# Calculated work function and density of states near the Fermi level for films with (101) faces

The table covers 9 films with (101) faces. Its columns give the work function and density of states near the Fermi level, computed with PW91 in VASP. Before these calculations, each crystal structure had been relaxed with PBE.

| crystal | crystal structure | film | work function (eV) | DOS within 0.2 eV of the Fermi level (states/eV per atom) |
|---|---|---|---|---|
| CoNiSi4(101) | P4/mmm | 9.3 Å | 5.07 | 0.2 |
| AgAu(101) | P4/mmm | 12.0 Å | 4.82 | 0.3 |
| In2Ag(101) | I4/mcm | 6.7 Å | 4.03 | 0.5 |
| SiGePb4(101) | P4/mmm | 12.4 Å | 3.73 | 0.5 |
| WMo2N3(101) | – | 8 Å, W at the surface | 5.04 | 0.6 |
| MoN(101) | – | 8 Å, Mo at the surface | 4.41 | 0.7 |
| CuO(101) | P4_2/mmc | 5.1 Å | 5.70 | 0.7 |
| Ta2Si(101) | I4/mcm | 9.8 Å | 4.02 | 0.9 |
| Ba2YCu3O6(101) | P4/mmm | 3.7 Å | 4.06 | 1.0 |

Sorting by work function does not sort by density of states near the Fermi level. In this set they seem unrelated. Of all the crystals here, Ba2YCu3O6(101) has the highest density of states near the Fermi level: 1.0 states/eV per atom. At the other end sits CoNiSi4(101), with 0.2 states/eV per atom. Compare CoNiSi4(101) and WMo2N3(101). The work function is nearly equal, 5.07 eV against 5.04 eV, but the density of states near the Fermi level is not: 0.2 states/eV per atom for CoNiSi4(101), 0.6 states/eV per atom for WMo2N3(101).